# Computed substitution energy, distance to the site's neighbours, density of states near the Fermi level and change in volume per atom for a set of point defects in crystals that contain titanium

Each row of the table corresponds to one of 10 point defects in crystals that contain titanium and gives its substitution energy, distance to the site's neighbours, density of states near the Fermi level and change in volume per atom. The values were calculated with PBEsol using the unnamed plane-wave code.

| crystal | crystal structure | defect | substitution energy (eV) | mean distance to neighbours (Å) | DOS within 0.4 eV of the Fermi level (states/eV per atom) | change in volume (%) |
|---|---|---|---|---|---|---|
| ZrHfTiN3 | P3m1 | Mo-doped, cell of 24 atoms | 2.947 | 2.24 | 0.366 | -1.22 |
| Ti2AlC | P6_3/mmc | O-doped, cell of 32 atoms | -3.663 | 2.09 | 0.407 | -0.94 |
| Hf4TiC5 | R-3m | Nb-doped, cell of 30 atoms | 0.450 | 2.25 | 0.171 | -0.77 |
| Zr2HfTiSi4 | Pm | Mo-doped, cell of 32 atoms | 1.218 | 2.67 | 0.367 | -0.49 |
| TiSi2 | Fddd | Mo-doped, cell of 36 atoms | 0.171 | 2.66 | 0.323 | -0.47 |
| Ti | hcp | Au-doped, cell of 36 atoms | -0.886 | 2.87 | 1.290 | -0.20 |
| TiVSiGe | Pm | Ga-doped, −0.8% biaxial strain in the (010) plane, cell of 24 atoms | 0.024 | 2.74 | 0.692 | 0.23 |
| TiIr3 | Cu3Au type | Nb-doped, cell of 32 atoms | 0.335 | 2.73 | 0.681 | 0.50 |
| TiPtSi2 | Pm | Ag-doped, cell of 32 atoms | 1.731 | 2.73 | 0.588 | 0.56 |
| Ti2BrN | P-6m2 | F-doped, −1% biaxial strain in the (0001) plane, cell of 36 atoms | 0.014 | 2.32 | 0.613 | 0.62 |

The distance to the site's neighbours ranges from 2.09 Å for O-doped Ti2AlC up to 2.87 Å for Au-doped Ti. Looking at the distance to the site's neighbours and the density of states near the Fermi level side by side, the two tend to increase together: a larger distance to the site's neighbours mostly comes with a higher density of states near the Fermi level.

One departure from this trend is Mo-doped TiSi2: its distance to the site's neighbours of 2.66 Å is larger than that of O-doped Ti2AlC (2.09 Å), yet its density of states near the Fermi level, 0.323 states/eV per atom, is lower than the 0.407 states/eV per atom of O-doped Ti2AlC. Splitting the table into the 4 crystals that contain silicon and all others gives mean distances to the site's neighbours of 2.70 Å and 2.42 Å, respectively.